The unnamed code was used with PBEsol to calculate the density of states near the Fermi level, maximum shift of a host atom and outward shift of the neighbours of the 9 point defects in crystals that contain silver tabulated below.

```
crystal    crystal structure                                                       defect  DOS within 0.4 eV of the Fermi level (states/eV per atom)  max. shift of a host atom (Å)  mean outward shift of neighbours (Å)
Zr3Ag             Cu3Au type                   Zr vacancy (site 2 of 2), cell of 31 atoms                                                      1.276                          0.166                                −0.072
CoAg                    R-3m                          Co-on-Ag antisite, cell of 32 atoms                                                      1.145                          0.140                                −0.081
Co3Ag3Sb2               P4mm                  Sb vacancy (13-fold site), cell of 31 atoms                                                      0.941                          0.222                                −0.063
AgMo3                   P2/m           Ag-on-Mo antisite (14-fold site), cell of 24 atoms                                                      0.757                          0.107                                 0.013
ZrAg                  P4/nmm                                 Zr vacancy, cell of 31 atoms                                                      0.625                          0.229                                −0.071
ScAgSn                 P-62m  Sc-on-Sn antisite (next to 6 Ag and 3 Sc), cell of 27 atoms                                                      0.559                          0.068                                −0.011
TiAl2Ag               P4/mmm                                 Al vacancy, cell of 31 atoms                                                      0.525                          0.107                                −0.017
ScAgGe                 P-62m  Ag-on-Ge antisite (next to 3 Ag and 6 Sc), cell of 27 atoms                                                      0.407                          0.091                                 0.039
Al2CuAg                 Pmmm                                 Al vacancy, cell of 31 atoms                                                      0.294                          0.230                                −0.069
```

- Across the set, maximum shift of a host atom ranges from 0.068 Å for the Sc-on-Sn antisite in ScAgSn to 0.230 Å for the Al vacancy in Al2CuAg.
- Crystals with a larger outward shift of the neighbours generally have a smaller maximum shift of a host atom, although the pattern is not without exceptions.
- One counter-example is the Al vacancy in Al2CuAg, whose outward shift of the neighbours of −0.069 Å is larger than the −0.081 Å of the Co-on-Ag antisite in CoAg. Even so, its maximum shift of a host atom is larger, at 0.230 Å compared with 0.140 Å.